### Mean nearest-neighbour distance and surface energy for a set of films that contain cobalt

For 15 films that contain cobalt, the following table gives the mean nearest-neighbour distance and surface energy as calculated with PET-OMat-S in UPET 0.3.1.

```
crystal          crystal structure    film  mean nearest-neighbour distance (Å)  surface energy (J/m²)
Li2MnCoAs2(001)              P-4m2  12.5 Å                               2.4951                   0.29
CoPtSiGe(110)                 P4mm   7.0 Å                               2.3671                   0.70
CoCuSi4(11-20)                R-3m   3.9 Å                               2.3305                   1.18
Co3Ag(111)              Cu3Au type   6.4 Å                               2.4616                   1.45
MnCoPd2(110)                  Pmmm   6.7 Å                               2.6144                   1.46
TiAl2CoNi2(010)               Amm2   4.0 Å                               2.2966                   1.55
Co2Pd(110)                  I4/mmm   9.2 Å                               2.4362                   1.94
FeCo2Pd(110)                  P4mm   7.5 Å                               2.4402                   2.04
Co5Ru(001)                    P2/m   6.2 Å                               2.4996                   2.20
Fe5Co4Ni(110)               P4/mmm   5.9 Å                               2.4085                   2.21
CoNiPt(010)                   Imm2   9.1 Å                               2.5206                   2.27
FeCoNi(100)                   I4mm   6.1 Å                               2.3939                   2.42
Co2B(101)                   I4/mcm   6.4 Å                               2.0372                   2.67
TaCo2(10-10)              P6_3/mmc   4.1 Å                               2.4207                   2.69
VCoSi(100)                    Pnma  11.8 Å                               2.3251                   3.05
```

The table shows no clear relation between the surface energy and the mean nearest-neighbour distance. VCoSi(100) has the highest surface energy in the table, 3.05 J/m², and Li2MnCoAs2(001) has the lowest, 0.29 J/m².